Table of crystals of three elements with their c-axis Drude plasma energy and mean nearest-neighbour distance

This covers 9 crystals of three elements. The c-axis Drude plasma energy and mean nearest-neighbour distance in the table were all obtained from PBEsol calculations in the unnamed code.

| crystal | c-axis Drude plasma energy (eV) | mean nearest-neighbour distance (Å) |
|---|---|---|
| NbSiAs (P4/nmm) | 1.9 | 2.594 |
| TiCu2Mo (P4mm) | 3.2 | 2.587 |
| TiNbC2 (P-3m1) | 4.1 | 2.222 |
| SrNi2Ge2 (I4/mmm) | 4.8 | 2.528 |
| TaWSi (P3m1) | 5.4 | 2.555 |
| In2AgAu2 (P-3m1) | 5.8 | 2.769 |
| MgTiPt2 (P4/mmm) | 5.9 | 2.727 |
| TiTaN2 (P-6m2) | 6.0 | 2.146 |
| NbWMo (I4mm) | 6.8 | 2.734 |

In2AgAu2 has the largest mean nearest-neighbour distance in the table (2.769 Å), and TiTaN2 has the smallest mean nearest-neighbour distance (2.146 Å). There's no clear trend linking the mean nearest-neighbour distance to the c-axis Drude plasma energy among these crystals. With 5.9 eV and 6.0 eV, MgTiPt2 and TiTaN2 are almost level in c-axis Drude plasma energy. Their mean nearest-neighbour distance is another matter: 2.727 Å against 2.146 Å.